The table lists the mean nearest-neighbour distance, density and effective electron mass of 6 crystals that contain fluorine, calculated with r2SCAN+rVV10 in the unnamed plane-wave code. No calculation is needed for the mean atomic mass, which follows from the formula.

| crystal | structure | mean nearest-neighbour distance (Å) | density (g/cm³) | mean atomic mass (u) | electron mass (mₑ) |
|---|---|---|---|---|---|
| PbH22C16Br6N2F2 | P-1 | 1.33 | 2.663 | 19.7 | 2.5 |
| Ba4Cl5F3 | Pm | 2.81 | 4.317 | 65.3 | 0.8 |
| ZnPb2F6 | I4/mmm | 2.20 | 8.129 | 66.0 | 0.8 |
| Ba2GeSnF8 | P4mm | 2.27 | 5.306 | 51.5 | 0.7 |
| CsLiZnF4 | P4/mmm | 2.15 | 4.234 | 40.2 | 0.5 |
| YCuCl2F2 | P4mm | 2.31 | 4.289 | 43.6 | 0.4 |

A higher density mostly goes with a higher mean atomic mass. The tendency does not hold for Ba2GeSnF8 and Ba4Cl5F3: the density of Ba2GeSnF8 is higher (5.306 g/cm³ against 4.317 g/cm³), but its mean atomic mass, 51.5 u, is lower than that of Ba4Cl5F3, 65.3 u. Ba4Cl5F3 owes its lower density relative to Ba2GeSnF8 to the room its atoms take up: 25.12 Å³ per atom, compared with 16.12 Å³. Since density is mass per atom over volume per atom, this outweighs the heavier atoms. The density ranges from 2.663 g/cm³ for PbH22C16Br6N2F2 to 8.129 g/cm³ for ZnPb2F6.